Below are 13 crystals that contain aluminium. Their densities of states near the Fermi level were calculated with PBE. The program was SIESTA. The structures used here come from an earlier relaxation with r2SCAN. The column with the mean atomic mass needs no calculation. The formula determines it.

| crystal | mean atomic mass (u) | DOS within 0.2 eV of the Fermi level (states/eV per atom) |
|---|---|---|
| TiAl3 (I4/mmm) | 32.20 | 0.346 |
| Al3GaPd4 (R3) | 72.04 | 0.245 |
| Al3Pd4Ge (R3) | 72.41 | 0.204 |
| AlCu6Ir (R-3m) | 75.06 | 0.511 |
| Al3Pd4Pb (R3) | 89.23 | 0.204 |
| HfAl3 (I4/mmm) | 64.86 | 0.288 |
| Ti4Al2CN (P-3m1) | 33.93 | 0.460 |
| Zn2Al5 (C2/m) | 37.95 | 0.368 |
| Al3Pd4Si (R3) | 66.84 | 0.201 |
| Al3Cu2Pt (P4/mmm) | 67.19 | 0.259 |
| AlB3Sb2P2 (Amm2) | 45.61 | 0.157 |
| TiAlN2 (P4/nmm) | 25.72 | 0.193 |
| AlWN2 (P3m1) | 59.71 | 0.673 |

Sort the crystals by density of states near the Fermi level. The mean atomic mass then follows no clear trend. The density of states near the Fermi level ranges from 0.157 states/eV per atom for AlB3Sb2P2 to 0.673 states/eV per atom for AlWN2.